Computed band gap and longitudinal speed of sound for crystals of space group P4/mmm that contain chlorine

For 8 crystals of space group P4/mmm that contain chlorine, the band gap and longitudinal speed of sound were calculated in VASP 6.6.1 with PBEsol, and the table collects the results.

```
crystal    band gap (eV)  longitudinal speed of sound (km/s)
K2PtCl4             1.82                                2.70
CsPbBr2Cl           1.47                                2.76
CsGeI2Cl            0.24                                3.07
BaSrBiCl            0.00                                3.08
CsNaCl2             3.73                                3.22
K2NiCl4             0.56                                3.36
BaSrPCl             0.00                                4.23
Li2HCl              3.67                                6.70
```

We saw no clear link between the longitudinal speed of sound and the band gap of these crystals.

Calculated with PBEsol, band gaps are usually somewhat smaller than in measurements.